The following values of density and effective electron mass for 11 crystals that contain cadmium are calculated, not measured. The calculations used revPBE+D3(BJ) as implemented in CP2K.

```
crystal	density (g/cm³)	electron mass (mₑ)
CdPbTeSe (P3m1)	6.1	0.352
Zn3CdO4 (Pm)	5.9	0.096
ZnCdTe2 (R3m)	5.8	0.078
Cd5TeSe4 (I-4m2)	5.6	0.063
MgZnCd2Te4 (I-4)	5.3	0.106
Zn3CdF8 (C2/m)	4.9	0.438
Zn2Cd3SeS4 (R3m)	4.8	0.128
Zn5CdSeS5 (P3m1)	4.6	0.165
CdCl2 (R-3m)	4.1	0.370
Ca10ZnCdO12 (C2/m)	4.0	0.445
Mg3CdF8 (C2/m)	3.7	0.575
```

On the whole, the density tends to be lower where the effective electron mass is larger. CdPbTeSe and Cd5TeSe4 run against this trend. The effective electron mass of CdPbTeSe is larger (0.352 mₑ versus 0.063 mₑ), while its density is higher (6.1 g/cm³ versus 5.6 g/cm³).

Comparing Zn3CdF8 with Zn5CdSeS5 gives a further exception. Although the effective electron mass is larger for Zn3CdF8 (0.438 mₑ) than for Zn5CdSeS5 (0.165 mₑ), the density of Zn3CdF8 (4.9 g/cm³) is higher than that of Zn5CdSeS5 (4.6 g/cm³). Splitting the table, the 4 crystals that contain tellurium give a mean density of 5.7 g/cm³, while the others give 4.6 g/cm³.